## Crystals of space group Pm-3m: calculated longitudinal speed of sound, mean nearest-neighbour distance and density of states near the Fermi level

The table lists the longitudinal speed of sound, mean nearest-neighbour distance and density of states near the Fermi level of 6 crystals of space group Pm-3m, as calculated with PBE in VASP 6.6.1.

```
crystal	longitudinal speed of sound (km/s)	mean nearest-neighbour distance (Å)	DOS within 0.2 eV of the Fermi level (states/eV per atom)
Hf3NbN4	6.212	2.2535	0.40
Zr3NbN4	7.858	2.2759	0.42
Ti3NbN4	9.382	2.1496	0.45
Ge	4.055	2.7107	0.48
Ca3GeAs	4.641	2.9797	0.94
La3InSi	3.601	3.0849	1.12
```

Crystals with a larger mean nearest-neighbour distance tend to have a lower longitudinal speed of sound. Against the trend, a larger mean nearest-neighbour distance is found for Zr3NbN4 than for Hf3NbN4 (2.2759 Å and 2.2535 Å), whereas the longitudinal speed of sound of Zr3NbN4 is higher: 7.858 km/s, compared with 6.212 km/s. The longitudinal speed of sound ranges from 3.601 km/s for La3InSi to 9.382 km/s for Ti3NbN4. The mean longitudinal speed of sound is 7.817 km/s for the 3 crystals that contain niobium and 4.099 km/s for all others.